For 15 crystals of space group Cmmm that contain oxygen, the longitudinal speed of sound, density and shear modulus were computed with PET-OMAD-S using UPET 0.3.1, and the results are collected in the following table.

| crystal | longitudinal speed of sound (km/s) | density (g/cm³) | shear modulus (GPa) |
|---|---|---|---|
| TiSi3O8 | 10.8 | 4.3 | 172.72 |
| Mg3ZnO4 | 8.4 | 4.4 | 107.19 |
| Sr3Ca3V4O14 | 7.7 | 4.8 | 89.77 |
| ZrSiO4 | 9.1 | 4.9 | 125.03 |
| W2MoS3O6 | 6.7 | 5.0 | 74.30 |
| Si3SnO8 | 9.5 | 5.2 | 160.18 |
| CrW2O9 | 7.6 | 5.5 | 108.53 |
| ZrGeO4 | 7.9 | 5.7 | 103.32 |
| V4C3O | 8.9 | 6.0 | 159.81 |
| SnSeO4 | 6.3 | 6.1 | 51.38 |
| ScWO4 | 6.9 | 7.0 | 94.77 |
| WSnO4 | 6.1 | 8.5 | 99.69 |
| WMoO4 | 7.2 | 8.7 | 128.90 |
| Bi4TeSeO4 | 3.5 | 9.6 | 29.52 |
| IrWO4 | 5.8 | 11.1 | 74.30 |

Of the crystals listed, TiSi3O8 has the highest shear modulus, 172.72 GPa, and Bi4TeSeO4 has the lowest shear modulus, 29.52 GPa. When the crystals are compared in pairs, the one with the higher shear modulus usually also has the higher longitudinal speed of sound. This does not hold for WMoO4 compared with Mg3ZnO4. With a higher shear modulus, 128.90 GPa versus 107.19 GPa, WMoO4 nonetheless has a lower longitudinal speed of sound, 7.2 km/s versus 8.4 km/s. For the subset of 3 crystals that contain silicon, the average shear modulus amounts to 152.64 GPa, whereas the other crystals average 93.46 GPa.